## Crystals of two elements: maximum zone-centre phonon frequency without LO shift and Debye temperature

Here are the calculated maximum zone-centre phonon frequency without LO shift and Debye temperature of 6 crystals of two elements. Method: BLYP, run in VASP.

```
crystal  structure  max. phonon at Γ, no LO shift (cm⁻¹)  elastic Debye temperature (K)
InP       wurtzite                                   295                         283.87
AlSb      wurtzite                                   298                         282.50
GaP       wurtzite                                   337                         420.34
AlP       wurtzite                                   412                         554.25
BP        wurtzite                                   771                        1059.67
WB2         P6/mmm                                   793                         516.02
```

In most cases, the crystal with the higher maximum zone-centre phonon frequency without LO shift also has the higher Debye temperature. AlSb is an exception. Its maximum zone-centre phonon frequency without LO shift is higher than that of InP (298 cm⁻¹ against 295 cm⁻¹), but its Debye temperature is lower (282.50 K against 283.87 K). Across the table, the Debye temperature ranges from 282.50 K for AlSb to 1059.67 K for BP. Replacing one element by the next in its group lowers the Debye temperature each time (BP 1059.67 K, AlP 554.25 K, GaP 420.34 K, InP 283.87 K).